# Transverse speed of sound, Poisson's ratio and elastic constant C12 of crystals that contain gallium

19 crystals that contain gallium listed. Their transverse speed of sound, Poisson's ratio and elastic constant C12 were calculated with SevenNet-0, run in SevenNet.

| crystal | transverse speed of sound (km/s) | Poisson's ratio | C12 (GPa) |
|---|---|---|---|
| ScGaAu2Se4 (P-3m1) | 1.285 | 0.404 | 26.08 |
| Mg6GaSn (P4/mmm) | 1.535 | 0.411 | 32.42 |
| GaSbO4 (P3_121) | 1.732 | 0.277 | 16.45 |
| AlGaCdSe4 (I-4) | 1.825 | 0.269 | 19.95 |
| Ga3CoCu (P3m1) | 1.864 | 0.388 | 93.74 |
| HfZn3Ga3 (R-3m) | 1.964 | 0.329 | 64.13 |
| GaInAs2 (I-42d) | 1.994 | 0.311 | 36.50 |
| MgAlGaSe4 (I-4) | 2.127 | 0.276 | 24.50 |
| GaHgSn2O6 (R3) | 2.301 | 0.339 | 120.24 |
| ZnCrGaFe (P4mm) | 2.372 | 0.345 | 125.59 |
| Ti2GaCo3 (P6_3/mmc) | 2.386 | 0.396 | 147.41 |
| GaBAs2 (I-42d) | 2.455 | 0.326 | 68.42 |
| GaBP2 (P-4m2) | 2.942 | 0.350 | 52.41 |
| AlGaInN3 (I4mm) | 3.395 | 0.311 | 21.31 |
| Mg2Ti3GaO8 (R-3m) | 3.569 | 0.345 | 116.40 |
| LuAl2GaO6 (R3) | 3.608 | 0.299 | 152.93 |
| YAl2GaO6 (R3) | 3.984 | 0.306 | 153.39 |
| GaAlN2 (P3m1) | 4.576 | 0.282 | 144.75 |
| Al2GaN3 (P3m1) | 4.818 | 0.287 | 129.80 |

Crystals with a higher elastic constant C12 mostly have a higher transverse speed of sound too. Not without exceptions. Not all pairs follow. For Ga3CoCu, elastic constant C12 is 93.74 GPa and transverse speed of sound is 1.864 km/s. For AlGaInN3, elastic constant C12 is 21.31 GPa and transverse speed of sound is 3.395 km/s. So the higher elastic constant C12 comes with the lower transverse speed of sound here.